A table of minimum direct gap, surface energy relative to the bulk and H2 and electron affinity for films that contain silicon

For this part of the report we calculated the minimum direct gap, surface energy relative to the bulk and H2 and electron affinity of 13 films that contain silicon using PBE in SIESTA 5.4.2, and the results are collected in the table.

| crystal | crystal structure | film | minimum direct gap (eV) | surface energy against bulk and H2 (J/m²) | electron affinity (eV) |
|---|---|---|---|---|---|
| SiGe2(001) | Cmcm | 16.4 Å, H-capped | 0.4 | 0.160 | 3.87 |
| Si3Ge(100) | P2/m | 12.8 Å, H-capped | 1.0 | 0.106 | 3.76 |
| Si3GeSn2(100) | Imm2 | 8.3 Å, H-capped | 0.8 | 0.128 | 3.62 |
| SiSn(110) | zinc blende | 10.6 Å, H-capped | 1.2 | 0.214 | 3.53 |
| Si2Ge(100) | C2/m | 11.8 Å, H-capped | 1.0 | 0.146 | 3.49 |
| SiC(110) | zinc blende | 15.4 Å, H-capped | 1.7 | -0.176 | 3.38 |
| SiGe(110) | zinc blende | 11.9 Å, H-capped | 1.1 | 0.136 | 3.35 |
| Si2Ge3Sn(100) | I-4m2 | 4.0 Å, H-capped | 1.4 | 0.151 | 3.28 |
| SiGe3(11-20) | R3m | 8.0 Å, H-capped | 1.3 | 0.186 | 3.27 |
| Si2GeSn(11-20) | R3m | 6.2 Å, H-capped | 1.5 | 0.047 | 3.25 |
| SiGe3Sn2(010) | Cm | 4.3 Å, H-capped | 2.1 | 0.227 | 3.09 |
| SiGe2Sn(11-20) | R3m | 4.2 Å, H-capped | 2.1 | 0.145 | 3.03 |
| Si2Sn(11-20) | P3m1 | 4.1 Å, H-capped | 2.1 | 0.083 | 2.95 |

Of all the crystals in the table, SiGe3Sn2(010) has the highest surface energy relative to the bulk and H2 (0.227 J/m²) and SiC(110) the lowest (-0.176 J/m²). For these crystals, the minimum direct gap does not follow the surface energy relative to the bulk and H2 in any obvious way. For the 10 crystals in the table that contain germanium, the mean surface energy relative to the bulk and H2 comes to 0.143 J/m². For all the others it is 0.040 J/m².